# Crystals of two elements: c-axis lattice thermal conductivity at 300 K and bulk modulus

Calculations with PBEsol in GPAW 26.7.0 provide the c-axis lattice thermal conductivity at 300 K and bulk modulus of the 8 crystals of two elements shown in the table below.

| crystal | structure | c-axis lattice thermal conductivity at 300 K (W/(m K)) | bulk modulus (GPa) |
|---|---|---|---|
| SiO2 | P3_121 | 8.2 | 33.4 |
| AlF3 | R-3c | 20.2 | 38.5 |
| MgS | wurtzite | 31.1 | 58.1 |
| ZnS | P6_3mc | 33.9 | 79.6 |
| Si7Sn | I-42m | 28.5 | 85.3 |
| ZnF2 | rutile | 9.6 | 112.6 |
| SnO2 | rutile | 51.1 | 193.8 |
| SiC3 | P-4m2 | 214.9 | 291.5 |

- As a rule, though with some exceptions, the crystals with a higher c-axis lattice thermal conductivity at 300 K are also those with a higher bulk modulus.
- MgS departs from this tendency. Its c-axis lattice thermal conductivity at 300 K is higher than that of ZnF2 (31.1 W/(m K) against 9.6 W/(m K)), yet its bulk modulus is lower (58.1 GPa against 112.6 GPa).
- Within this set, the highest c-axis lattice thermal conductivity at 300 K belongs to SiC3 (214.9 W/(m K)), while the lowest c-axis lattice thermal conductivity at 300 K is found for SiO2 (8.2 W/(m K)).